Elastic constant C13 and Debye temperature of crystals that contain copper

The table lists the elastic constant C13 and Debye temperature of 9 crystals that contain copper. All values were calculated with MACE-MPA-0 in MACE.

```
crystal,structure,C13 (GPa),elastic Debye temperature (K)
Ni3CuSn2,P-6m2,57,233
Cu5Ag,P4/mmm,109,304
CuAuSnBi,P3m1,53,152
InCuPt2,P4/mmm,136,265
MnCd2Cu,P4/mmm,76,252
InCu6Sn,P4/mmm,93,289
Tl2CuAgS4,I-4,42,178
MgCu5O6,P3m1,103,284
NiCuRu2,P3m1,128,440
```

Crystals with a higher elastic constant C13 tend to have a higher Debye temperature as well. Compare InCuPt2 and Cu5Ag. The elastic constant C13 is 136 GPa for InCuPt2 and 109 GPa for Cu5Ag, so InCuPt2 has the higher elastic constant C13. Still, its Debye temperature of 265 K is lower than the 304 K of Cu5Ag. InCuPt2 has the highest elastic constant C13 in the table, at 136 GPa. Tl2CuAgS4 has the lowest elastic constant C13, at 42 GPa.